## Calculated defect formation energy and maximum shift of a host atom, boron vacancies

9 boron vacancies, each with its defect formation energy and maximum shift of a host atom. The numbers come from my PET-MAD-S 1.6 calculations in UPET.

```
crystal   crystal structure                                     defect  defect formation energy (eV)  max. shift of a host atom (Å)
Hf4BN3                Pm-3m                B vacancy, cell of 31 atoms                          1.12                          0.030
Cr3B2                P4/mbm                B vacancy, cell of 29 atoms                          1.77                          0.042
W2B                  I4/mcm                B vacancy, cell of 23 atoms                          1.02                          0.066
Ru2B3              P6_3/mmc  B vacancy (3-fold site), cell of 39 atoms                          0.83                          0.102
CrWB8                  C2/m  B vacancy (site 3 of 4), cell of 29 atoms                          2.13                          0.135
Ta3B2                P4/mbm                B vacancy, cell of 29 atoms                          3.07                          0.143
GaB2As3                Imm2                B vacancy, cell of 29 atoms                          2.49                          0.144
LuNi2B2C             I4/mmm                B vacancy, cell of 29 atoms                          2.33                          0.149
YRu3B2               P6/mmm                B vacancy, cell of 35 atoms                          2.23                          0.174
```

Where the defect formation energy is higher, the maximum shift of a host atom is mostly larger as well. Compare the B vacancy in Ta3B2 and the B vacancy in YRu3B2. The defect formation energy of the B vacancy in Ta3B2 is higher (3.07 eV against 2.23 eV), but its maximum shift of a host atom, 0.143 Å, is smaller than that of the B vacancy in YRu3B2, 0.174 Å. The B vacancy in YRu3B2 has the largest maximum shift of a host atom in the table, 0.174 Å. The B vacancy in Hf4BN3 has the smallest, 0.030 Å.

All defects here are neutral. Their energies refer to exchange of atoms with the pure elements.